**Data set: crystals that contain vanadium and their mean nearest-neighbour distance and density of states near the Fermi level**

This exercise uses calculated data for 13 crystals that contain vanadium. The table gives mean nearest-neighbour distance and density of states near the Fermi level, obtained with optB88-vdW in SIESTA. The mean atomic masses require no calculation. They are taken from the formulas.

```
crystal,structure,mean nearest-neighbour distance (Å),DOS within 0.2 eV of the Fermi level (states/eV per atom),mean atomic mass (u)
VMoSe4,P-6m2,2.5483,0.16,77.13
VRe,CsCl type,2.6333,0.48,118.58
V2C,CdI2 type,2.0326,0.50,37.96
VN,wurtzite,1.8752,0.51,32.47
V2AgSbO6,R3,1.9619,0.63,42.75
VMo,CsCl type,2.6621,0.69,73.45
VRh3,P6_3/mmc,2.6622,0.69,89.92
ScV2BrN2,P-6m2,2.1185,0.76,42.46
V4CN3,P3m1,1.8954,0.77,32.23
ScV2IN2,P-6m2,2.1733,0.79,50.29
V6FeNi,Pm-3,2.3798,0.87,52.52
ZrVTe2S2,P-6m2,2.7044,0.90,76.91
VCrNi8,P4/m,2.4759,1.33,57.25
```

Of all the crystals, VCrNi8 has the highest density of states near the Fermi level, with 1.33 states/eV per atom. At the other end stands VMoSe4, with 0.16 states/eV per atom. We look for a trend between the mean nearest-neighbour distance and the density of states near the Fermi level. This table shows none.